### Data for crystals that contain silicon: formation energy, density and mean nearest-neighbour distance

This table contains calculated formation energy, density and mean nearest-neighbour distance for 12 crystals that contain silicon. Method: r2SCAN+rVV10. Code: VASP.

```
crystal           formation energy (eV/atom)  density (g/cm³)  mean nearest-neighbour distance (Å)
Ru4Si3Sn (R3)                          -0.43              8.9                                2.437
ZrTaSi2 (P4/mmm)                       -0.39              7.6                                2.613
HfTiSi2 (Cmmm)                         -0.48              7.4                                2.632
SiPbC2 (P-6m2)                          1.53              5.9                                1.994
V2Si3Ge (Amm2)                         -0.31              5.5                                2.558
Si3GeSn2N8 (Pm)                        -0.52              4.9                                1.810
SiGe (NiAs type)                        0.45              4.7                                2.609
SiSn (Imm2)                             0.22              4.3                                2.475
SiGe (Pmm2)                             0.02              3.9                                2.378
BaMgSi3 (I-4m2)                        -0.19              3.7                                2.803
AlSiSe (R-3m)                          -0.57              3.2                                2.407
Si5C7 (Amm2)                            0.83              2.3                                1.605
```

The formation energy ranges from -0.57 eV/atom for AlSiSe to 1.53 eV/atom for SiPbC2. The formation energy does not follow the density in any consistent way here.